### Surface energy and minimum direct gap in films that contain arsenic

Here we collect the surface energy and minimum direct gap of 15 films that contain arsenic. The values come from calculations with PBE, run in Quantum ESPRESSO.

```
crystal	crystal structure	film	surface energy (J/m²)	minimum direct gap (eV)
GaIn4Sb3As2(11-20)	R3m	4.5 Å	0.3	1.44
Al2GaAs2N(100)	Imm2	3.8 Å	0.4	2.40
AlGa4SbAs4(100)	Imm2	4.1 Å	0.4	0.99
GaIn5As6(010)	Cm	13.0 Å	0.5	0.48
AlIn2As3(11-20)	P3m1	8.5 Å	0.5	1.08
AlIn4As4P(11-20)	R3m	8.6 Å	0.5	1.03
AlGa2SbAs2(11-20)	P3m1	10.4 Å	0.5	0.89
Ga3AsP2(11-20)	P3m1	3.9 Å	0.5	1.95
Al3B2As3P2(11-20)	R3m	3.7 Å	0.5	1.61
Ga2In2AsP3(11-20)	R3m	6.1 Å	0.6	0.72
GaInAsP(100)	Pmn2_1	6.2 Å	0.6	0.63
Ga5As3P2(11-20)	R3m	8.0 Å	0.6	1.42
Al4SbAs2P(11-20)	R3m	10.2 Å	0.6	0.87
Al4GaAs5(11-20)	R3m	8.1 Å	0.7	1.48
Al3As2P(010)	Imm2	12.0 Å	0.7	1.58
```

The minimum direct gap is largest for Al2GaAs2N(100), at 2.40 eV. It is smallest for GaIn5As6(010), at 0.48 eV. The minimum direct gap and the surface energy show no clear relation in this table. Among these crystals, 6 contain indium. Their mean minimum direct gap is 0.90 eV. For the rest it is 1.47 eV.